Crystals with the Heusler structure and their volume per atom, density and Fermi velocity

The table below lists the volume per atom, density and Fermi velocity of 10 crystals with the Heusler structure, calculated with LDA in VASP.

| crystal | volume per atom (Å³) | density (g/cm³) | mean Fermi velocity (×10⁵ m/s) |
|---|---|---|---|
| AuPd2Bi | 17.32 | 14.83 | 8.05 |
| LiIn2Pd | 16.70 | 8.53 | 10.66 |
| LiIn2Ru | 16.16 | 8.67 | 6.59 |
| Ta2GaMo | 15.95 | 13.74 | 2.78 |
| CoAg2Sn | 15.75 | 10.37 | 3.11 |
| LiPt2Ge | 13.34 | 14.61 | 5.72 |
| AlNi2Mo | 12.18 | 8.19 | 3.34 |
| Al2CoRu | 12.02 | 7.39 | 4.52 |
| AlCo2Mo | 11.96 | 8.36 | 2.03 |
| CrCo2Ge | 11.01 | 9.14 | 1.65 |

Where the Fermi velocity is higher, the volume per atom is in most cases larger too. One case against the tendency: Al2CoRu, with a higher Fermi velocity than Ta2GaMo (4.52 ×10⁵ m/s against 2.78 ×10⁵ m/s), has a volume per atom of 12.02 Å³, which is smaller than the 15.95 Å³ of Ta2GaMo. For volume per atom, the extremes are AuPd2Bi with 17.32 Å³ and CrCo2Ge with 11.01 Å³.